## Computed values of electron affinity, ionisation energy and band gap for films that contain oxygen

The table below contains 7 films that contain oxygen, together with their electron affinity, ionisation energy and band gap as calculated in VASP with PBE+D3. Before these calculations, the structures were relaxed with PBEsol.

\begin{tabular}{lrrrrr}
\hline
crystal & crystal structure & film & electron affinity (eV) & ionisation energy (eV) & band gap (eV) \\
\hline
GeSnO4(100) & Cmmm & 12.9 Å & 7.1 & 7.9 & 0.81 \\
GeO2(100) & rutile & 6.6 Å & 6.1 & 8.5 & 2.40 \\
Cu2O(111) & Pn-3m & 4.9 Å & 4.4 & 5.2 & 0.76 \\
GaPO4(110) & C222\_1 & 9.9 Å & 4.1 & 8.1 & 3.96 \\
InCu3O2(0001) & R-3m & 13.0 Å & 4.0 & 4.3 & 0.30 \\
Ga2O3(0001) & R-3c & 9.0 Å & 3.9 & 6.9 & 2.95 \\
RbTlO(100) & P4/nmm & 12.7 Å & 2.9 & 3.5 & 0.57 \\
\hline
\end{tabular}

The band gap ranges from 0.30 eV for InCu3O2(0001) to 3.96 eV for GaPO4(110). On the whole, a larger band gap goes together with a higher ionisation energy in this table. The tendency does not hold for every pair. For GaPO4(110), the band gap is larger than for GeO2(100) (3.96 eV and 2.40 eV), but the ionisation energy is lower (8.1 eV and 8.5 eV).